This table covers 7 crystals that contain silver. Listed are minimum direct gap and effective electron mass, calculated at the PBE level with Quantum ESPRESSO. Crystal structures were relaxed beforehand with PBEsol. Mean atomic mass is taken from the formula and is not an output of the calculations.

| crystal | structure | minimum direct gap (eV) | electron mass (mₑ) | mean atomic mass (u) |
|---|---|---|---|---|
| LaTa2AgO7 | I-4m2 | 1.285 | 0.52 | 65.52 |
| NaAg3I4 | P-43m | 1.812 | 0.22 | 106.78 |
| LiTaNbAgO6 | R3 | 2.141 | 1.54 | 48.47 |
| Cs2AlAgF6 | Fm-3m | 3.522 | 0.54 | 51.47 |
| GaAgTeSe | Cc | 0.311 | 0.05 | 96.04 |
| Ag5PS4I2 | Amm2 | 1.374 | 0.20 | 79.36 |
| RhAgO2 | R-3m | 0.754 | 0.43 | 60.69 |

- Values of minimum direct gap range from 0.311 eV for GaAgTeSe to 3.522 eV for Cs2AlAgF6.
- In most pairs of crystals, the one with the larger minimum direct gap also has the larger effective electron mass.
- The tendency does not hold for NaAg3I4 and LaTa2AgO7. With minimum direct gap values of 1.812 eV and 1.285 eV, the effective electron mass of NaAg3I4 is smaller: 0.22 mₑ against 0.52 mₑ.